For 16 crystals that contain magnesium, the Debye temperature and elastic constant C13 were calculated with LDA using SIESTA 5.4.2. The results are collected in the following table. The mean atomic mass listed in the table is not a calculated result. It follows directly from the chemical formula.

| crystal | elastic Debye temperature (K) | mean atomic mass (u) | C13 (GPa) |
|---|---|---|---|
| MgSiN2 (I-42d) | 830.9 | 20.10 | 156.65 |
| MgZnO2 (P3m1) | 450.9 | 30.42 | 115.77 |
| MgSiN2 (P3m1) | 781.6 | 20.10 | 70.61 |
| MgCdHgS3 (P3m1) | 207.9 | 72.25 | 48.76 |
| MgS (wurtzite) | 338.0 | 28.18 | 46.70 |
| MgHgS2 (P6_3mc) | 204.2 | 72.25 | 45.54 |
| MgCd2Se3 (P3m1) | 191.6 | 81.01 | 44.35 |
| MgCdHgSe3 (P3m1) | 167.8 | 95.70 | 41.84 |
| MgCdHgTe3 (P3m1) | 152.9 | 120.02 | 32.40 |
| MgTe (wurtzite) | 185.3 | 75.95 | 28.16 |
| MgSnSeC (R3m) | 207.3 | 58.50 | 24.54 |
| SrMg2Bi2 (P-3m1) | 219.5 | 110.84 | 22.52 |
| Mg2PBr (R3m) | 232.2 | 39.87 | 16.80 |
| Mg2AsBr (R3m) | 193.4 | 50.86 | 15.79 |
| MgZnPI (P3m1) | 163.7 | 61.89 | 15.78 |
| Mg4AsBr3Cl2 (P-62m) | 207.1 | 48.28 | 13.08 |

The highest Debye temperature in the table belongs to MgSiN2 (I-42d), at 830.9 K. The lowest belongs to MgCdHgTe3, at 152.9 K. There is a general tendency for the mean atomic mass to be lower in crystals whose Debye temperature is higher. SrMg2Bi2 and MgZnPI run against this tendency. SrMg2Bi2 has the higher Debye temperature of the two (219.5 K against 163.7 K), yet its mean atomic mass is higher (110.84 u against 61.89 u). Another exception concerns MgCdHgS3 and Mg2AsBr. Of the two, MgCdHgS3 has the higher Debye temperature, 207.9 K as opposed to 193.4 K. Its mean atomic mass, however, is higher than that of Mg2AsBr, at 72.25 u against 50.86 u.